### Table of density, mean nearest-neighbour distance and band gap for crystals of space group Ama2

With Quantum ESPRESSO, the density, mean nearest-neighbour distance and band gap were computed at the PBE level for 8 crystals of space group Ama2, which are collected in the following table. The mean atomic mass is not a calculated result but follows directly from the chemical formula.

<table>
<tr><th>crystal</th><th>density (g/cm³)</th><th>mean nearest-neighbour distance (Å)</th><th>mean atomic mass (u)</th><th>band gap (eV)</th></tr>
<tr><td>Nb2VSn</td><td>8.33</td><td>2.64</td><td>88.9</td><td>0.00</td></tr>
<tr><td>Ba2SnS4</td><td>3.98</td><td>2.61</td><td>74.5</td><td>2.43</td></tr>
<tr><td>TiW3</td><td>15.26</td><td>2.60</td><td>149.8</td><td>0.00</td></tr>
<tr><td>MnFeNiPd</td><td>8.66</td><td>2.58</td><td>69.0</td><td>0.00</td></tr>
<tr><td>Sr2SnS4</td><td>3.61</td><td>2.57</td><td>60.3</td><td>2.44</td></tr>
<tr><td>Ca2SnS4</td><td>3.10</td><td>2.53</td><td>46.7</td><td>2.39</td></tr>
<tr><td>NbV2Zn</td><td>7.30</td><td>2.50</td><td>65.0</td><td>0.00</td></tr>
<tr><td>HfWN2</td><td>14.67</td><td>2.20</td><td>97.6</td><td>0.00</td></tr>
</table>

A tendency is seen for the density to be higher where the mean atomic mass is higher. An exception to this tendency is Nb2VSn: its mean atomic mass is higher than that of MnFeNiPd (88.9 u against 69.0 u), yet its density is lower (8.33 g/cm³ against 8.66 g/cm³). That Nb2VSn is less dense than MnFeNiPd while having heavier atoms is accounted for by the room each atom occupies, 17.715 Å³ compared with 13.227 Å³. Averaged over the 3 crystals that contain sulfur, the density is 3.56 g/cm³. For the other crystals the average is 10.84 g/cm³.